### Crystals of space group R3m: mean nearest-neighbour distance, density of states near the Fermi level and formation energy

Calculated values of mean nearest-neighbour distance, density of states near the Fermi level and formation energy are tabulated for 10 crystals of space group R3m. The method is r2SCAN and the program VASP.

```
crystal,mean nearest-neighbour distance (Å),DOS within 0.2 eV of the Fermi level (states/eV per atom),formation energy (eV/atom)
SbAs,2.7289,0.073,-0.01
Si8GeC,2.2204,0.043,0.20
Ge5Sn2Pb,2.5897,0.139,0.15
HfTa2Nb2Ge5,2.6144,0.441,-0.17
NbSi4C5,1.9108,0.320,-0.16
Hf2Si3Ge3C2,2.1710,0.445,0.20
HfNb2VC4,2.2028,0.395,-0.76
Ni2MoSi3,2.3192,0.444,-0.23
Cu3Ag3Sn2,2.7241,0.214,0.11
InCuTe2,2.6439,0.095,-0.32
```

Across this table, the density of states near the Fermi level gives no clear guide to the formation energy. Compare Hf2Si3Ge3C2 and Ni2MoSi3: the density of states near the Fermi level is 0.445 states/eV per atom and 0.444 states/eV per atom, practically the same, but the formation energy is 0.20 eV/atom and −0.23 eV/atom.